# Effective electron mass and minimum direct gap of crystals that contain oxygen, as calculated

What you see in the table are the effective electron mass and minimum direct gap of 13 crystals that contain oxygen, calculated with PBE+D3(BJ) using CP2K. Before any of this, the structures had already been relaxed with PBE.

| crystal | structure | electron mass (mₑ) | minimum direct gap (eV) |
|---|---|---|---|
| MgZn2Cd3O6 | Cm | 0.112 | 0.37 |
| Na7AgO4 | R-3m | 0.445 | 1.04 |
| GaInO3 | R32 | 0.161 | 1.53 |
| Ga2CdO4 | spinel | 0.184 | 1.68 |
| AlGaIn2O6 | Cm | 0.224 | 1.70 |
| ZnGeO3 | C2/c | 0.288 | 2.19 |
| CdAl2O4 | spinel | 0.294 | 2.69 |
| Mg4SiSnO8 | F-43m | 0.321 | 3.17 |
| BaSr2MgGe2O8 | P-3m1 | 0.376 | 3.66 |
| Na7LiB4O10 | P1 | 0.539 | 3.72 |
| LaLuO3 | P3m1 | 1.627 | 3.88 |
| InP3O9 | Cc | 0.638 | 4.29 |
| GaPO4 | P3_121 | 0.521 | 4.45 |

Of all the crystals here, LaLuO3 has the largest effective electron mass, at 1.627 mₑ, and MgZn2Cd3O6 has the smallest, at 0.112 mₑ. If you sort by effective electron mass, the minimum direct gap tends to climb along with it. It is a tendency, not a strict rule. One pair that breaks the pattern is Na7AgO4 and ZnGeO3. The effective electron mass of Na7AgO4 is 0.445 mₑ and that of ZnGeO3 is 0.288 mₑ, yet the minimum direct gap of Na7AgO4, 1.04 eV, is smaller than the 2.19 eV of ZnGeO3.